The table below lists the band gaps of 11 crystals of space group Cmmm that contain oxygen, as calculated with r2SCAN in VASP 6.6.1. The geometries were taken from an earlier relaxation carried out with PBE. Unlike the other columns, the mean atomic mass is obtained from the formula alone and was not calculated.

| crystal | mean atomic mass (u) | band gap (eV) |
|---|---|---|
| NbAlO4 | 31 | 1.9 |
| La2ScAl3O9 | 37 | 2.5 |
| HfTiGe2O8 | 42 | 1.8 |
| HfV3S4O4 | 44 | 0.0 |
| HfGeO4 | 53 | 2.1 |
| TiTa2NbO8 | 53 | 0.0 |
| La2TaAlO7 | 54 | 1.2 |
| ZrHfO4 | 56 | 4.1 |
| Ir3O8 | 64 | 0.0 |
| IrWO4 | 73 | 0.0 |
| Ba2Br2O | 90 | 3.3 |

The mean atomic mass and the band gap appear to vary independently of each other in this set.